### Sheets that contain tellurium, calculated work function and energy above the bulk

The work function and energy above the bulk below were calculated for 13 sheets that contain tellurium with r2SCAN+D3(BJ), using GPAW.

| crystal | form | work function (eV) | energy above the bulk (J/m²) |
|---|---|---|---|
| ZrTe5 | single layer | 4.44 | 0.279 |
| InSbTe3 | 2 layers | 5.24 | 0.328 |
| Hf3TiTe8 | 3 layers | 4.95 | 0.332 |
| In2Te3 | 3 layers | 5.51 | 0.352 |
| HfTaTe4 | 4 layers | 4.58 | 0.405 |
| TaPtTe5 | 2 layers | 4.84 | 0.413 |
| TaIrTe4 | single layer | 4.51 | 0.428 |
| WTe2 | 2 layers | 4.62 | 0.428 |
| ZrNbTe2S2 | 2 layers | 4.90 | 0.442 |
| TiTe2 | 3 layers | 4.98 | 0.452 |
| VTe2 | 4 layers | 5.01 | 0.461 |
| NbWTe4 | 2 layers | 5.11 | 0.475 |
| TaTe2 | 2 layers | 4.87 | 0.499 |

Of all entries, TaTe2 has the highest energy above the bulk (0.499 J/m²) and ZrTe5 the lowest (0.279 J/m²). The work function does not follow the energy above the bulk in any clear way.